The workflow computed density of states near the Fermi level, net spin moment per atom and degree of spin polarisation near the Fermi level for 7 crystals of two elements. It used RPBE as the method and Quantum ESPRESSO 7.5 as the program. The results are collected in the following table. The structures used here come from a prior relaxation with PBE. Unlike the other values, the mean atomic mass requires no calculation. The formula determines it.

```
crystal,DOS within 0.2 eV of the Fermi level (states/eV per atom),net moment per atom (μB),mean atomic mass (u),degree of spin polarisation (%)
FeSe (wurtzite),1.841,1.82,67.4,76.41
FeSe (rock salt),1.836,1.65,67.4,74.85
FeNi2 (Cmmm),0.823,1.37,57.7,62.34
Co2Cu (CdI2 type),0.668,1.11,60.5,52.44
FeSe (NiAs type),1.057,1.23,67.4,45.41
CrAs (Pnma),0.434,1.24,63.5,10.53
MnNi3 (Cu3Au type),0.931,1.23,57.8,4.09
```

Crystals with a larger net spin moment per atom mostly have a higher degree of spin polarisation near the Fermi level as well. The tendency does not hold for every pair. For CrAs, the net spin moment per atom is larger than for Co2Cu (1.24 μB and 1.11 μB), but the degree of spin polarisation near the Fermi level is lower (10.53 % and 52.44 %). Of all crystals in the table, FeSe (wurtzite) has the highest degree of spin polarisation near the Fermi level, with 76.41 %. MnNi3 has the lowest, with 4.09 %. The 4 crystals that contain iron have a mean degree of spin polarisation near the Fermi level of 64.75 %. The other crystals have a mean degree of spin polarisation near the Fermi level of 22.35 %.